### Results for elemental crystals: longitudinal speed of sound and transverse speed of sound

The table below lists the longitudinal speed of sound and transverse speed of sound of 16 elemental crystals, all calculated with MACE-MPA-0 in MACE 0.3.16.

```
crystal        longitudinal speed of sound (km/s)  transverse speed of sound (km/s)
Pb (fcc)                                     2.22                               0.9
Sb (bcc)                                     3.26                               1.2
Hf (hcp)                                     3.75                               2.0
Pt (fcc)                                     3.91                               1.5
Y (fcc)                                      3.95                               2.2
Ca (fcc)                                     4.00                               2.0
Hf (P6/mmm)                                  4.07                               2.2
Fe (fcc)                                     4.27                               2.9
As (Pm-3m)                                   4.81                               2.7
Sc (P6/mmm)                                  5.21                               2.9
Li (hcp)                                     6.27                               3.1
Si (I4_1/amd)                                7.24                               3.8
Si (Cmcm)                                    7.70                               4.4
Be (hcp)                                    13.40                               8.3
C (R-3)                                     16.83                              11.2
C (P4_32_12)                                16.88                              11.1
```

Of all the crystals in the table, C (P4_32_12) has the highest longitudinal speed of sound, at 16.88 km/s, and Pb the lowest longitudinal speed of sound, at 2.22 km/s. A higher longitudinal speed of sound and a higher transverse speed of sound tend to go together in these crystals, even if not every crystal fits the pattern. Look at Pt and Hf (hcp) to see that the rule is not strict: Pt has a higher longitudinal speed of sound (3.91 km/s against 3.75 km/s), but a lower transverse speed of sound (1.5 km/s against 2.0 km/s).